# Crystals of 5 elements: band gaps

We calculated the band gaps of 8 crystals of 5 elements with LDA (VWN), using FLEUR MaX-R8.1. The table collects the results. The geometries come from an earlier relaxation with rev-vdW-DF2, not from the method used for the values. The mean atomic mass is not a calculated result. It follows from the formula.

\begin{tabular}{lrr}
\hline
crystal & band gap (eV) & mean atomic mass (u) \\
\hline
TaMoTe2SeS (P3m1) & 0.000 & 107.2 \\
WMoTe2SeS (P3m1) & 0.497 & 107.7 \\
W3MoTeSe2S5 (Pm) & 0.789 & 91.1 \\
VMoTeSe2S (P3m1) & 0.000 & 77.4 \\
ZrHfSn2Se4S4 (P3m1) & 0.408 & 79.3 \\
ZrMoSn2Se4S4 (P3m1) & 0.000 & 72.4 \\
Ge2Sn2TeSe2S (Pm) & 0.400 & 87.5 \\
ScInGe2Sb2Te8 (R3m) & 0.000 & 112.1 \\
\hline
\end{tabular}

No clear link between the band gap and the mean atomic mass shows up in these rows.

These results say nothing about whether every crystal here can actually be made. Some exist only on paper.